# Crystals with the spinel structure: Poisson's ratio and volume per atom

For 8 crystals with the spinel structure we have calculated the Poisson's ratio and volume per atom with PET-OMat-S, using UPET 0.3.1, and the results are collected in the following table.

```
crystal   Poisson's ratio  volume per atom (Å³)
ZnAl2O4             0.266                  9.77
MnGa2O4             0.361                 11.32
In2NiO4             0.408                 13.24
Cr2NiSe4            0.390                 19.49
Cr2CdS4             0.359                 19.61
ZnIn2S4             0.306                 22.12
Sc2FeSe4            0.381                 23.97
ZnCr2Te4            0.314                 26.71
```

Within this set of crystals, the Poisson's ratio and the volume per atom vary without any clear connection between them.